Calculated transverse speed of sound and Young's modulus of 18 crystals of four elements. Method PET-OMat-S, program UPET.

```
crystal,structure,transverse speed of sound (km/s),Young's modulus (GPa)
AlGaIn2O6,P-6m2,3.65,208
In4As2PN,P1,2.29,73
Zn2Cd6Se5S3,Cm,1.89,48
AlGaInAs3,Pm,2.64,82
NbVCN,Pmm2,5.17,462
CuGe2Te2Se,Imm2,1.64,40
SnPb3Te2S2,P4/mmm,1.77,57
NiPdBiSb,P3m1,1.65,75
SrCa5Li3Pt3,Cm,1.76,34
Al8GaInAs10,Cm,3.09,95
TiAlCoIr,Pmmm,2.84,210
Mg2SiGeP4,I-4,3.55,84
NbAlCoNi,Pmmm,2.71,147
AlGa2In3As6,P1,2.43,75
TaWMo2N4,Amm2,3.68,430
Al3GaSbAs3,Imm2,2.96,89
HfTaNb2N4,P4mm,3.10,287
Hf5P2CN2,Cm,3.00,259
```

The highest Young's modulus belongs to NbVCN at 462 GPa, the lowest Young's modulus to SrCa5Li3Pt3 at 34 GPa. Young's modulus and transverse speed of sound tend to rise together in this table. For TiAlCoIr the Young's modulus is higher than for Mg2SiGeP4 (210 GPa, 84 GPa), but the transverse speed of sound is lower (2.84 km/s, 3.55 km/s). 5 crystals contain nitrogen. Their mean Young's modulus is 302 GPa, that of the others 96 GPa.